**Summary of mean nearest-neighbour distance, density and bulk modulus for crystals that contain silver**

Calculations with HSE12s in the unnamed code gave the mean nearest-neighbour distance, density and bulk modulus listed here for 7 crystals that contain silver.

| crystal | structure | mean nearest-neighbour distance (Å) | density (g/cm³) | bulk modulus (GPa) |
|---|---|---|---|---|
| Al4Co2AgRu | I4/mmm | 2.46 | 7.1 | 181.98 |
| AlGaAg2O4 | R-3m | 1.99 | 6.9 | 170.60 |
| Al2NiAg | Heusler | 2.62 | 6.6 | 134.91 |
| Al3NiAg2 | P4/mmm | 2.65 | 6.6 | 103.03 |
| ScAgS2 | P-42_1m | 2.55 | 4.6 | 74.23 |
| YScAg2S4 | Cmm2 | 2.59 | 4.8 | 72.65 |
| YAgS2 | P-42_1m | 2.64 | 4.9 | 69.60 |

As a tendency, crystals with a higher bulk modulus also showed a higher density. One exception was ScAgS2: its bulk modulus was higher than that of YAgS2 (74.23 GPa against 69.60 GPa), yet its density was lower (4.6 g/cm³ against 4.9 g/cm³).